**Computed change in volume per atom and distance to the site's neighbours of point defects in crystals that contain antimony**

We calculated the change in volume per atom and distance to the site's neighbours of 10 point defects in crystals that contain antimony with PET-MAD-S 1.6+D3(BJ) in UPET 0.3.1, and the table collects the results.

| crystal | crystal structure | defect | change in volume (%) | mean distance to neighbours (Å) |
|---|---|---|---|---|
| Sb2TeSe2 | R-3m | 7.14% Mg | -1.3 | 2.8996 |
| Sb2Se3 | Pnma | 8.33% As | -0.6 | 2.6908 |
| In3SbAsP | Pm | 8.33% Cd | -0.5 | 2.6172 |
| SbSeI | Pnma | 12.5% Mg | -0.1 | 2.7629 |
| Al2SbP | P3m1 | Si-doped, cell of 36 atoms | 0.6 | 2.4383 |
| Sb2Te3 | R-3m | 7.14% Mg | -0.9 | 2.9915 |
| BiSbTe2S | R3m | 25% Pb | -0.2 | 2.8783 |
| Sb4Te5Se | R3m | 6.67% As | -1.7 | 2.7286 |
| AlGaSbP | I2_12_12_1 | 12.5% Ge | 0.8 | 2.4190 |
| SbI3 | R-3 | Pb-doped, cell of 32 atoms | 1.6 | 3.1843 |

Among these crystals, Sb4Te5Se with 6.67% As has the smallest change in volume per atom, -1.7 %, while that of Pb-doped SbI3 is largest, 1.6 %. Sorting the crystals by change in volume per atom gives no clear pattern in their distance to the site's neighbours. The 4 crystals that contain tellurium have a mean change in volume per atom of -1.0 %, the others one of 0.3 %.